Below you'll find the distance to the site's neighbours and maximum gap near the Fermi level of 13 mercury-doped crystals. Everything was calculated in the unnamed code at the PBEsol level.

```
crystal     crystal structure                             defect  mean distance to neighbours (Å)  max. gap near the Fermi level (eV)
LaAlO3                   R-3c         Hg-doped, cell of 70 atoms                             2.15                               3.342
CaAl2O4                P2_1/m         Hg-doped, cell of 56 atoms                             2.15                               3.232
ScAl2N3                P6_3mc         Hg-doped, cell of 36 atoms                             2.20                               2.606
Mg3Zn3SeS5               P3m1         Hg-doped, cell of 36 atoms                             2.59                               1.381
InTe                        –  Hg-doped, sheet, cell of 36 atoms                             2.80                               1.185
ZnSe              zinc blende         Hg-doped, cell of 54 atoms                             2.61                               1.105
Al8SbAs7                   C2         Hg-doped, cell of 32 atoms                             2.63                               1.041
GaInTe2                     –  Hg-doped, sheet, cell of 36 atoms                             2.80                               1.008
AlGaInP3                 P3m1         Hg-doped, cell of 24 atoms                             2.51                               0.926
Cu2AgPS4                I-42m         Hg-doped, cell of 32 atoms                             2.54                               0.834
GaAlSb2                 I-42d         Hg-doped, cell of 40 atoms                             2.75                               0.589
CdSe              zinc blende         Hg-doped, cell of 32 atoms                             2.65                               0.376
AlAgSnTe4                 I-4         Hg-doped, cell of 35 atoms                             2.82                               0.333
```

The largest maximum gap near the Fermi level in the table belongs to Hg-doped LaAlO3, at 3.342 eV, and the smallest to Hg-doped AlAgSnTe4, at 0.333 eV. Crystals with a larger maximum gap near the Fermi level mostly have a smaller distance to the site's neighbours. It doesn't hold for Hg-doped InTe compared with Hg-doped Cu2AgPS4. Its maximum gap near the Fermi level is larger (1.185 eV against 0.834 eV), yet its distance to the site's neighbours, at 2.80 Å, is larger than that of Hg-doped Cu2AgPS4, at 2.54 Å.